For 8 crystals of space group P2_12_12_1 that contain oxygen, the maximum atomic spin moment and band gap on the k-point mesh were calculated with r2SCAN, using VASP. The results are gathered in the table below. Before these calculations, the structures had been relaxed with another method, PBE+U. Zero stands for any gap under 0.1 eV. The mean atomic mass in the table is not a result of the calculations. It follows directly from the formula.

\begin{tabular}{lrrr}
\hline
crystal & mean atomic mass (u) & max. spin moment of an atom (μB) & gap on the k-point mesh (eV) \\
\hline
CsNiBO3 & 42 & 1.64 & 2.2 \\
CsSrVO4 & 48 & 0.00 & 4.0 \\
CsCoBO3 & 42 & 2.66 & 1.8 \\
BaInCoO4 & 54 & 2.93 & 1.2 \\
RbFeBO3 & 33 & 3.61 & 1.0 \\
SrMnPbO4 & 59 & 2.72 & 0.7 \\
CaInNiO4 & 40 & 1.90 & 1.5 \\
RbNiBO3 & 34 & 1.64 & 2.3 \\
\hline
\end{tabular}

Among the crystals in the table, RbFeBO3 has the largest maximum atomic spin moment (3.61 μB), and CsSrVO4 has the smallest maximum atomic spin moment (0.00 μB). Crystals with a larger maximum atomic spin moment tend to have a smaller band gap on the k-point mesh. CsCoBO3 and CaInNiO4 are one example that goes against this tendency. CsCoBO3 has the larger maximum atomic spin moment (2.66 μB against 1.90 μB), but its band gap on the k-point mesh is larger: 1.8 eV against 1.5 eV. The mean maximum atomic spin moment is 1.43 μB for the 3 crystals that contain caesium, and 2.56 μB for those that do not.